# Results for platinum-doped crystals: density of states near the Fermi level and distance to the site's neighbours

The 6 platinum-doped crystals in the following table were each treated with PBEsol in the unnamed plane-wave code, and the table shows the calculated density of states near the Fermi level and distance to the site's neighbours.

```json
[
  {"crystal": "CuPd", "crystal structure": "CsCl type", "defect": "Pt-doped, cell of 32 atoms", "DOS within 0.4 eV of the Fermi level (states/eV per atom)": 1.124, "mean distance to neighbours (Å)": 2.5670},
  {"crystal": "AlRh", "crystal structure": "CsCl type", "defect": "Pt-doped, cell of 32 atoms", "DOS within 0.4 eV of the Fermi level (states/eV per atom)": 0.386, "mean distance to neighbours (Å)": 2.6102},
  {"crystal": "W", "crystal structure": "bcc", "defect": "Pt-doped, cell of 32 atoms", "DOS within 0.4 eV of the Fermi level (states/eV per atom)": 0.541, "mean distance to neighbours (Å)": 2.7693},
  {"crystal": "LaNi5", "crystal structure": "P6/mmm", "defect": "Pt-doped, cell of 36 atoms", "DOS within 0.4 eV of the Fermi level (states/eV per atom)": 1.073, "mean distance to neighbours (Å)": 2.5282},
  {"crystal": "SrNi4O8", "crystal structure": "R-3m", "defect": "Pt-doped, cell of 26 atoms", "DOS within 0.4 eV of the Fermi level (states/eV per atom)": 0.492, "mean distance to neighbours (Å)": 1.9813},
  {"crystal": "LaCu7O12", "crystal structure": "Im-3", "defect": "Pt-doped, cell of 40 atoms", "DOS within 0.4 eV of the Fermi level (states/eV per atom)": 0.497, "mean distance to neighbours (Å)": 1.9811}
]
```

Knowing the density of states near the Fermi level of a crystal in this table tells us little about its distance to the site's neighbours. Of the crystals in the table, Pt-doped W has the largest distance to the site's neighbours (2.7693 Å) and Pt-doped LaCu7O12 the smallest distance to the site's neighbours (1.9811 Å).